Band gap and effective electron mass for a set of crystals of space group R3m

We calculated the band gap and effective electron mass for 7 crystals of space group R3m and collected the results in the table below. The method was r2SCAN+rVV10, and the program was VASP 6.6.1. Before these calculations, the crystal structures had been relaxed with PBEsol. We did not calculate the mean atomic mass. It came straight from the formula of each crystal.

| crystal | band gap (eV) | mean atomic mass (u) | electron mass (mₑ) |
|---|---|---|---|
| HfSi2N4 | 2.75 | 42 | 0.31 |
| Y2ScAlN4 | 0.60 | 38 | 0.27 |
| TiSiC2 | 1.53 | 25 | 0.73 |
| Cd4HgTe5 | 0.64 | 129 | 0.06 |
| MgGeN2 | 0.60 | 31 | 0.15 |
| Li2IBr | 4.62 | 55 | 0.40 |
| Y2ScInN4 | 1.22 | 49 | 0.40 |

The effective electron mass and the band gap tended to move together. Crystals whose effective electron mass was larger mostly had a band gap that was larger. The trend did not hold for every pair. Y2ScAlN4 had the larger effective electron mass (0.27 mₑ against 0.06 mₑ), yet its band gap (0.60 eV) was smaller than that of Cd4HgTe5 (0.64 eV).